Here we compare density of states near the Fermi level, formation energy and Fermi velocity for 10 crystals that contain indium. The values come from calculations with rSCAN, run in VASP 6.6.1.

```
crystal             DOS within 0.2 eV of the Fermi level (states/eV per atom)  formation energy (eV/atom)  mean Fermi velocity (×10⁵ m/s)
InSi (wurtzite)                                                           0.5                      0.4591                            7.76
AlInSbN (R3m)                                                             0.2                     −0.1084                            4.42
InFe3 (Cu3Au type)                                                        0.6                      0.1393                            3.88
Ti2InN (R3m)                                                              0.6                     −1.2178                            2.81
InNi2Sn (Heusler)                                                         0.3                     −0.0518                            8.56
InSi (I-4m2)                                                              0.5                      0.4621                           10.49
MnInCo2 (Heusler)                                                         1.0                     −0.0063                            2.92
LiInAg2 (Heusler)                                                         0.3                     −0.2192                           13.03
InPt3 (Cu3Au type)                                                        0.7                     −0.4306                            4.18
InNi3 (Cu3Au type)                                                        0.7                     −0.0496                            2.97
```

Of all the crystals here, MnInCo2 has the highest density of states near the Fermi level. Its value is 1.0 states/eV per atom. The lowest density of states near the Fermi level is that of AlInSbN, 0.2 states/eV per atom. Crystals with a higher density of states near the Fermi level mostly have a lower Fermi velocity. The trend is not strict. Not every crystal fits. InSi (I-4m2) has a higher density of states near the Fermi level than AlInSbN (0.5 states/eV per atom against 0.2 states/eV per atom), but a higher Fermi velocity (10.49 ×10⁵ m/s against 4.42 ×10⁵ m/s).